This table covers 15 crystals that contain molybdenum. Their transverse speed of sound, Young's modulus and longitudinal speed of sound come from PBEsol calculations run in VASP.

| crystal | structure | transverse speed of sound (km/s) | Young's modulus (GPa) | longitudinal speed of sound (km/s) |
|---|---|---|---|---|
| AlMo3 | P4/mmm | 3.000 | 208.73 | 6.17 |
| TaW2Mo3 | P4/mmm | 3.020 | 346.94 | 5.62 |
| TiNbMo2 | Heusler | 2.399 | 139.89 | 5.62 |
| Ni8WMo | P4/m | 3.052 | 272.85 | 5.98 |
| AlWMo | I4mm | 2.984 | 256.79 | 5.59 |
| TaMo3 | Fm-3m | 3.064 | 302.60 | 5.84 |
| K3Mo2ClO7 | P6_3/mmc | 1.841 | 28.90 | 3.63 |
| WMoO6 | Amm2 | 3.388 | 167.30 | 6.43 |
| Ta2NbMo3 | P4/mmm | 2.682 | 241.92 | 5.38 |
| MoSiGe | P3_212 | 4.192 | 333.26 | 7.02 |
| Ta2Mo3 | I4/mmm | 2.833 | 282.36 | 5.46 |
| TiMoP2 | Imm2 | 4.318 | 279.06 | 7.56 |
| HfNbMo2N4 | P3m1 | 3.767 | 386.66 | 7.14 |
| Al6MoO12 | R-3 | 5.222 | 302.64 | 9.43 |
| CoMo2 | Fmmm | 2.874 | 231.56 | 6.17 |

The longitudinal speed of sound and the transverse speed of sound mostly rise together across the table. Compare CoMo2 with TaW2Mo3: the longitudinal speed of sound is 6.17 km/s against 5.62 km/s, while the transverse speed of sound is 2.874 km/s against 3.020 km/s, so CoMo2 has the lower transverse speed of sound despite the higher longitudinal speed of sound. The highest longitudinal speed of sound in the table belongs to Al6MoO12, at 9.43 km/s, and the lowest to K3Mo2ClO7, at 3.63 km/s.